The densities of states near the Fermi level of the 14 crystals of space group P3m1 that contain silver in the following table are calculated values, obtained with PBE as implemented in GPAW. The crystal structures used here had been relaxed beforehand with PBEsol. The column of mean atomic masses is taken from the formulas and does not come from the calculations.

<table>
<tr><th>crystal</th><th>DOS within 0.2 eV of the Fermi level (states/eV per atom)</th><th>mean atomic mass (u)</th></tr>
<tr><td>InAg2Au2</td><td>0.288</td><td>145</td></tr>
<tr><td>NiAgIr2</td><td>1.202</td><td>138</td></tr>
<tr><td>CuAgPdBi</td><td>0.393</td><td>122</td></tr>
<tr><td>AgPd2Sn2</td><td>0.320</td><td>112</td></tr>
<tr><td>CuAgPdSb</td><td>0.403</td><td>100</td></tr>
<tr><td>InCuAgPd</td><td>0.370</td><td>98</td></tr>
<tr><td>In6Ni3Ag</td><td>0.253</td><td>97</td></tr>
<tr><td>CoCuAg</td><td>0.807</td><td>77</td></tr>
<tr><td>AlCoAg2</td><td>0.629</td><td>75</td></tr>
<tr><td>Co2NiAg</td><td>1.029</td><td>71</td></tr>
<tr><td>InAgSO</td><td>0.393</td><td>68</td></tr>
<tr><td>GaAgSO</td><td>0.388</td><td>56</td></tr>
<tr><td>Al3CuAg</td><td>0.288</td><td>50</td></tr>
<tr><td>Al3CoAg</td><td>0.265</td><td>50</td></tr>
</table>

Across these entries, the mean atomic mass does not follow the density of states near the Fermi level in any recognizable way. Averaged over the 3 entries that contain nickel, the density of states near the Fermi level is 0.828 states/eV per atom, compared with 0.413 states/eV per atom for the rest. The calculations do not establish that each of these crystals can be made, and some of them have so far existed only on paper.